Using MACE 0.3.16 with MACE-MPA-0, the Debye temperature, Poisson's ratio and Young's modulus were calculated for 11 crystals that contain tellurium. The table below shows what came out.

| crystal | elastic Debye temperature (K) | Poisson's ratio | Young's modulus (GPa) |
|---|---|---|---|
| GeSnBi4Te8 (C2/m) | 111.8 | 0.39 | 23.3 |
| Zn4TeO7 (F-43m) | 370.0 | 0.36 | 95.9 |
| MgTe (wurtzite) | 187.1 | 0.34 | 32.6 |
| Zn6Cd6Te2SeS9 (P31m) | 231.5 | 0.33 | 51.2 |
| CoNi2TeO6 (R3) | 503.4 | 0.32 | 180.2 |
| Zn4Cd2Te3S3 (Cm) | 217.0 | 0.32 | 49.9 |
| Ge4TeSe3 (R3m) | 188.2 | 0.31 | 38.9 |
| Co3Te4 (Fd-3m) | 284.5 | 0.29 | 112.0 |
| RbGaTe2 (P6_3/mmc) | 168.6 | 0.28 | 35.3 |
| AlTe (rock salt) | 246.4 | 0.23 | 59.9 |
| HfWTe2Se2 (P2/m) | 160.4 | 0.23 | 42.1 |

The Debye temperature spans a range from 111.8 K for GeSnBi4Te8 up to 503.4 K for CoNi2TeO6. These are the lowest and highest values in the table. Comparing any two crystals in the table, the one with the higher Debye temperature will usually have the higher Young's modulus too. This is a general pattern rather than a rule without exceptions. MgTe does not follow this pattern. Its Debye temperature of 187.1 K is higher than the 160.4 K of HfWTe2Se2, yet its Young's modulus, 32.6 GPa, is lower than that of HfWTe2Se2 (42.1 GPa). These results say nothing about whether each crystal can be made in practice. A few of them exist only on paper.